VASP calculations with PBEsol gave the formation energy, density and mean nearest-neighbour distance of the 11 crystals that contain tantalum tabulated below. The mean atomic mass is taken from the formula, not from any calculation.

| crystal | structure | formation energy (eV/atom) | mean atomic mass (u) | density (g/cm³) | mean nearest-neighbour distance (Å) |
|---|---|---|---|---|---|
| TaHO3 | R-3c | -2.13 | 46.0 | 8.58 | 1.563 |
| Sr2ScTaO6 | R-3 | -3.32 | 49.7 | 6.34 | 2.106 |
| TaAsO4 | Pc | -2.18 | 53.3 | 6.96 | 1.864 |
| HfTiTaO6 | Imm2 | -3.05 | 55.9 | 9.27 | 2.106 |
| TaMoO4 | I4_1md | -2.39 | 56.8 | 8.34 | 1.982 |
| Ta3WSi4C8 | I-4m2 | 0.27 | 58.4 | 8.01 | 1.956 |
| LiLaTa2O6 | P4/mmm | -2.81 | 60.4 | 7.89 | 2.149 |
| TaNbCo9Mo | R3m | -0.20 | 75.0 | 10.97 | 2.448 |
| TaMnFe4 | P6_3mc | -0.12 | 76.5 | 10.73 | 2.424 |
| TaV4Mo | F-43m | -0.09 | 80.1 | 9.33 | 2.615 |
| Ta2Rh | I4/mcm | -0.30 | 154.9 | 15.39 | 2.646 |

A higher mean atomic mass tends to go with a higher density. LiLaTa2O6 and TaHO3 run against the tendency. LiLaTa2O6 has the higher mean atomic mass, 60.4 u against 46.0 u, yet the lower density, 7.89 g/cm³ against 8.58 g/cm³. Compared with TaHO3, LiLaTa2O6 has heavier atoms yet a lower density. The cause is its larger volume per atom, 12.71 Å³ against 8.90 Å³. The density ranges from 6.34 g/cm³ for Sr2ScTaO6 to 15.39 g/cm³ for Ta2Rh. Mean density: 7.90 g/cm³ for the 6 crystals that contain oxygen, 10.89 g/cm³ for the rest.